**Calculated formation energy and minimum direct gap of crystals of space group R-3m that contain sulfur**

The following table gives the formation energy and minimum direct gap of 16 crystals of space group R-3m that contain sulfur, as calculated with PBE in VASP 6.6.1. Unlike the other columns, the mean atomic mass was derived from the formula of each crystal rather than calculated.

```
crystal     formation energy (eV/atom)  minimum direct gap (eV)  mean atomic mass (u)
Pb5Se3S2                         -0.56                      0.4                133.70
Pb5TeS4                          -0.50                      0.6                129.18
SnPb4Se3S2                       -0.53                      0.3                124.85
HgPb3S4                          -0.38                      0.7                118.80
ZnPbS2                           -0.46                      0.9                 84.17
Hf3PtS8                          -1.19                      0.8                 82.25
NaBiS2                           -0.75                      1.6                 74.02
BaCaS2                           -2.07                      2.5                 60.38
BaMgS2                           -1.61                      2.5                 56.44
CaSnS2                           -1.25                      1.3                 55.73
SrZnS2                           -1.21                      1.9                 54.28
MgCdS2                           -0.95                      1.5                 50.21
Mg6HgS7                          -1.20                      1.3                 40.77
Mg2SeS                           -1.32                      2.6                 39.91
ZnBeS2                           -0.46                      0.5                 34.63
Mg6ZnS7                          -1.29                      2.2                 31.12
```

A tendency was apparent for the formation energy to be lower in crystals whose minimum direct gap was larger. An exception to this tendency was HgPb3S4: its minimum direct gap was larger than that of SnPb4Se3S2 (0.7 eV against 0.3 eV), yet its formation energy was higher (-0.38 eV/atom against -0.53 eV/atom).